Crystals that contain selenium compared by band gap and lattice thermal conductivity at 300 K

Calculated values only: band gap and lattice thermal conductivity at 300 K of 14 crystals that contain selenium, obtained with the unnamed plane-wave code at the PBEsol level. The column for mean atomic mass is taken from the formula of each crystal.

```
crystal,structure,band gap (eV),mean atomic mass (u),lattice thermal conductivity at 300 K (W/(m K))
Zn4SeS3,Pmm2,1.7,54.58,19.50
BeCdTeSe,Pmm2,1.0,82.00,9.05
Cd4SeS3,Pmm2,0.8,78.10,8.87
Cd5Se4S,R3m,0.5,91.00,6.79
MgSe,P4_2/mnm,2.5,51.64,6.54
Cu2GeSe3,Imm2,0.0,72.77,6.52
Cd3Te2Se,Imm2,0.5,111.90,4.85
Cd2TeSe,I-42d,0.5,107.85,4.76
CdHgSeS,Pmm2,0.0,106.01,1.69
Ga2Se3,I4_1md,1.7,75.27,1.46
Hg5Te4Se,R3m,0.0,159.23,1.38
CdHgTeSe,Pmm2,0.0,129.89,1.33
Hg3Te2Se,Imm2,0.0,155.99,1.24
BaSe3,P-42_1m,0.9,93.56,1.14
```

Crystals with a higher lattice thermal conductivity at 300 K mostly have a lower mean atomic mass, though not in every case. BeCdTeSe and MgSe go against this: BeCdTeSe has the higher lattice thermal conductivity at 300 K (9.05 W/(m K) against 6.54 W/(m K)), yet its mean atomic mass is higher, 82.00 u against 51.64 u.

Between BaSe3 (1.14 W/(m K)) and Zn4SeS3 (19.50 W/(m K)) lies the whole spread of lattice thermal conductivity at 300 K in this table. Splitting the table, the 4 crystals that contain mercury give a mean lattice thermal conductivity at 300 K of 1.41 W/(m K), and the remaining ones 6.95 W/(m K).